## Computed mean nearest-neighbour distance, formation energy and density of states near the Fermi level of crystals that contain lanthanum

This log entry collects the mean nearest-neighbour distance, formation energy and density of states near the Fermi level of 12 crystals that contain lanthanum, calculated at the PBEsol level in Quantum ESPRESSO 7.5. Mean atomic mass comes from the chemical formula, not from the calculations.

```
crystal,structure,mean nearest-neighbour distance (Å),formation energy (eV/atom),mean atomic mass (u),DOS within 0.2 eV of the Fermi level (states/eV per atom)
La2ZnAu,P4/mmm,3.206,-0.505,135,0.91
La2AuPt,Amm2,3.046,-0.927,167,0.82
CaLaNi2S6,Fm-3m,2.423,-0.931,49,0.65
La2CuIrSb4,P-4m2,2.923,-0.691,128,0.64
LaZnTl,P6_3/mmc,2.940,-0.386,136,0.63
LaTl2,P6_3/mmc,3.150,-0.372,183,0.61
LaScIr4,F-43m,2.798,-0.635,159,0.60
LaIn3Si2,P6/mmm,2.958,-0.010,90,0.57
La2AlRuO6,Fm-3m,2.044,-2.743,50,0.40
LaZn5,P6/mmm,2.685,-0.306,78,0.38
La2VCuO6,P4/mmm,2.041,-2.620,49,0.35
LiLaTiNbO6,F-43m,2.107,-2.926,38,0.21
```

The highest formation energy in the table belongs to LaIn3Si2 (-0.010 eV/atom), the lowest formation energy to LiLaTiNbO6 (-2.926 eV/atom). Set side by side, formation energy and mean nearest-neighbour distance mostly move in the same direction, a higher formation energy going with a larger mean nearest-neighbour distance. An exception is LaZn5 against La2AuPt. Its formation energy is higher (-0.306 eV/atom against -0.927 eV/atom), yet its mean nearest-neighbour distance is smaller (2.685 Å against 3.046 Å). A further pair goes against the trend as well. Compared with La2ZnAu, LaIn3Si2 has the higher formation energy, -0.010 eV/atom against -0.505 eV/atom, but its mean nearest-neighbour distance, at 2.958 Å, is smaller than the 3.206 Å of La2ZnAu.